Calculations with r2SCAN in the unnamed code supplied the mean nearest-neighbour distance and band gap for the 8 films that contain arsenic listed here.

```
crystal,crystal structure,film,mean nearest-neighbour distance (Å),band gap (eV)
MgBe2As2(11-20),P-3m1,3.8 Å,2.289,2.24
Al3As2P(11-20),P3m1,7.9 Å,2.381,1.59
AlGaInAs3(010),–,"10 Å, As at the surface",2.488,1.15
GaInSbAs(11-20),R3m,6.5 Å,2.573,0.37
Al2Ga3Sb4As(100),Imm2,6.4 Å,2.596,0.21
Sc5As4Se(110),I4/m,12.1 Å,2.619,0.00
GaIn4Bi3As2(100),I-4m2,4.6 Å,2.699,0.23
La5As4P(100),Immm,6.5 Å,3.011,0.00
```

Where the band gap is larger, the mean nearest-neighbour distance is generally smaller. The tendency does not hold everywhere. For GaIn4Bi3As2(100), the band gap is 0.23 eV, above the 0.21 eV of Al2Ga3Sb4As(100), but the mean nearest-neighbour distance of GaIn4Bi3As2(100), 2.699 Å, is larger than that of Al2Ga3Sb4As(100), 2.596 Å.